Below are the minimum direct gap and ionisation energy of 6 films that contain nitrogen. They were calculated, not measured. The method was PBE, and the program was Quantum ESPRESSO.

```
crystal         crystal structure                   film  minimum direct gap (eV)  ionisation energy (eV)
In2AsN(10-10)                   –  8 Å, N at the surface                    0.479                   4.764
GaInAsN(11-20)               P3m1                  7.6 Å                    0.545                   5.092
LiZnN(110)           half-Heusler                  8.7 Å                    0.559                   3.900
Ga2InN3(010)                 Imm2                 20.0 Å                    0.741                   5.832
GaInN2(010)                    Cm                  6.8 Å                    0.927                   5.512
YAlGaN3(100)                 P2_1                 10.2 Å                    1.870                   3.766
```

The minimum direct gap and the ionisation energy show no clear relation in this table. The ionisation energy ranges from 3.766 eV for YAlGaN3(100) to 5.832 eV for Ga2InN3(010).